### Crystals of space group Imm2 that contain nitrogen: calculated formation energies

Below are calculated values of the formation energies for 8 crystals of space group Imm2 that contain nitrogen. The method is PBE, and the program is VASP. The mean atomic mass in the table was not calculated. It is taken from the formula.

| crystal | formation energy (eV/atom) | mean atomic mass (u) |
|---|---|---|
| Ge3Sn3N8 | 0.220 | 49 |
| AlIn4AsN4 | -0.086 | 62 |
| Al2Ga3As3N2 | -0.322 | 52 |
| AlGa2P2N | -0.424 | 40 |
| Ti3WCN | -0.826 | 59 |
| Hf2TaNb2N5 | -1.297 | 79 |
| ZrHf2Ta2N5 | -1.403 | 88 |
| ZrHf2TaNbN5 | -1.434 | 79 |

- Of all crystals in the table, Ge3Sn3N8 has the highest formation energy, at 0.220 eV/atom. The lowest formation energy belongs to ZrHf2TaNbN5, at -1.434 eV/atom.
- As a tendency, the mean atomic mass is lower in crystals whose formation energy is higher. This does not hold for every pair.
- The tendency fails for AlIn4AsN4 and AlGa2P2N. Of the two, AlIn4AsN4 has the higher formation energy, with -0.086 eV/atom against -0.424 eV/atom. But the mean atomic mass of AlIn4AsN4 is higher: 62 u against 40 u.
- The formation energy averages -1.378 eV/atom over the 3 crystals that contain tantalum. Over the rest it averages -0.288 eV/atom.